# Lattice parameter a, Fermi velocity and density of states near the Fermi level in a set of crystals of space group F-43m

This brief collects calculated values of lattice parameter a, Fermi velocity and density of states near the Fermi level for 19 crystals of space group F-43m. All calculations were done with PBE in VASP 6.6.1.

```
crystal   a (Å)  mean Fermi velocity (×10⁵ m/s)  DOS within 0.2 eV of the Fermi level (states/eV per atom)
ZrHfAlNi  6.552                            1.99                                                      1.715
MnCoNi2   5.697                            1.48                                                      1.442
CoNi2Ru   5.763                            1.79                                                      1.442
TiNbAlRu  6.334                            2.40                                                      1.358
TiNiCuW   6.057                            2.07                                                      1.310
AlCoNiCu  5.725                            2.30                                                      1.259
GaFeNiPt  5.996                            2.90                                                      0.948
LiPtRhBi  6.481                            2.68                                                      0.897
AlFeNiRu  5.881                            2.37                                                      0.807
CoRe2Si   5.984                            3.04                                                      0.630
GaNiCuPt  5.961                            5.33                                                      0.542
YMgCdAu   7.051                            6.36                                                      0.513
VFeCoSi   5.650                            1.98                                                      0.496
AlNiCuAu  6.036                            7.90                                                      0.436
InNiCu2   6.063                            8.07                                                      0.434
ZrCuHg2   6.751                            5.50                                                      0.434
Cu2AuPt   6.180                            7.56                                                      0.354
InCu2Au   6.370                           12.64                                                      0.274
CaLiAlHg  6.906                            5.03                                                      0.199
```

Of all entries, MnCoNi2 shows the lowest Fermi velocity, 1.48 ×10⁵ m/s, while InCu2Au shows the highest, 12.64 ×10⁵ m/s. On the whole, the density of states near the Fermi level and the Fermi velocity move in opposite directions: a higher density of states near the Fermi level mostly goes with a lower Fermi velocity. For GaFeNiPt and VFeCoSi, the relation is reversed. The density of states near the Fermi level of GaFeNiPt is higher (0.948 states/eV per atom against 0.496 states/eV per atom), but its Fermi velocity is higher (2.90 ×10⁵ m/s against 1.98 ×10⁵ m/s). Taking only the 4 crystals that contain gold, the Fermi velocity averages 8.62 ×10⁵ m/s. The remaining crystals average 3.26 ×10⁵ m/s.